# Crystals that contain lead and their calculated shear modulus and density

For 12 crystals that contain lead, the shear modulus and density were calculated with SevenNet-0, using SevenNet. The results are given in the table below. The mean atomic mass is not a result of the calculations, but follows directly from the formula.

<table>
<tr><th>crystal</th><th>structure</th><th>mean atomic mass (u)</th><th>shear modulus (GPa)</th><th>density (g/cm³)</th></tr>
<tr><td>Ge7Pb</td><td>P3m1</td><td>89</td><td>9.35</td><td>5.64</td></tr>
<tr><td>CdRh2Ge2Pb</td><td>Cm</td><td>112</td><td>14.14</td><td>9.91</td></tr>
<tr><td>Pb6S5O</td><td>C2/m</td><td>118</td><td>17.28</td><td>7.51</td></tr>
<tr><td>Sr6SnPbO2</td><td>Fm-3m</td><td>88</td><td>20.19</td><td>5.21</td></tr>
<tr><td>Pb2SeS</td><td>P-3m1</td><td>131</td><td>20.77</td><td>7.63</td></tr>
<tr><td>Ca6SnPbO2</td><td>Fm-3m</td><td>60</td><td>28.03</td><td>4.33</td></tr>
<tr><td>La2SnPbO6</td><td>R-3</td><td>70</td><td>35.49</td><td>7.02</td></tr>
<tr><td>CaPbB4C4</td><td>I422</td><td>34</td><td>38.87</td><td>4.85</td></tr>
<tr><td>Ti2Pb2P3F3</td><td>Pmmm</td><td>66</td><td>39.27</td><td>6.23</td></tr>
<tr><td>GePbB2O6</td><td>R-3</td><td>40</td><td>49.21</td><td>5.78</td></tr>
<tr><td>ZrHfPb2O6</td><td>R3m</td><td>78</td><td>51.17</td><td>8.66</td></tr>
<tr><td>Ti2SnPbO6</td><td>Fm-3m</td><td>52</td><td>82.49</td><td>6.92</td></tr>
</table>

The shear modulus broadly runs against the mean atomic mass: where the mean atomic mass is higher, the shear modulus is mostly lower. The tendency does not hold for every pair. For Pb2SeS, the mean atomic mass is higher than for Ge7Pb (131 u and 89 u), but the shear modulus is higher (20.77 GPa and 9.35 GPa). A further exception is ZrHfPb2O6. Its mean atomic mass of 78 u is higher than the 60 u of Ca6SnPbO2, yet its shear modulus, 51.17 GPa, is higher than that of Ca6SnPbO2 (28.03 GPa). The shear modulus is highest for Ti2SnPbO6, at 82.49 GPa, and lowest for Ge7Pb, at 9.35 GPa.